The table lists Sommerfeld coefficient, maximum instantaneous d-shell moment and quasiparticle mass enhancement for 8 crystals of space group Pmn2_1, calculated with PBEsol+DMFT in w2dynamics 1.1.5 on the bands of Quantum ESPRESSO 7.5. Atomic positions and cell parameters were taken from a preceding r2SCAN relaxation. The calculations assume a paramagnet at 600 K. Mean atomic masses are obtained from the formulas, not from the calculations.

```
crystal   mean atomic mass (u)  Sommerfeld coefficient γ (mJ/(K²·mol of atoms))  max. instantaneous moment of a d shell (μB)  mass enhancement
NbRuO4                   43.00                                            1.896                                         1.38             1.521
HfNiSi2                  73.34                                            0.732                                         0.97             1.042
TiCoSiGe                 51.88                                            1.528                                         1.64             1.242
NiPtSiGe                 88.62                                            0.784                                         0.99             1.114
TiNiSiGe                 51.82                                            0.676                                         1.64             1.143
NiPtSi2                  77.49                                            0.671                                         0.98             1.082
TiPtSiGe                 85.92                                            1.200                                         1.63             1.117
CoPtSiGe                 88.68                                            0.560                                         1.36             1.218
```

NiPtSiGe and TiPtSiGe have nearly the same quasiparticle mass enhancement (1.114 and 1.117) but clearly different maximum instantaneous d-shell moments (0.99 μB and 1.63 μB). In general, where the quasiparticle mass enhancement is larger, the maximum instantaneous d-shell moment is larger too. Compare NbRuO4 (quasiparticle mass enhancement 1.521, maximum instantaneous d-shell moment 1.38 μB) with TiNiSiGe (quasiparticle mass enhancement 1.143, maximum instantaneous d-shell moment 1.64 μB). Here the crystal with the larger quasiparticle mass enhancement has the smaller maximum instantaneous d-shell moment. Of the crystals in the table, 3 contain titanium. Their mean maximum instantaneous d-shell moment is 1.64 μB, compared with 1.14 μB for the others.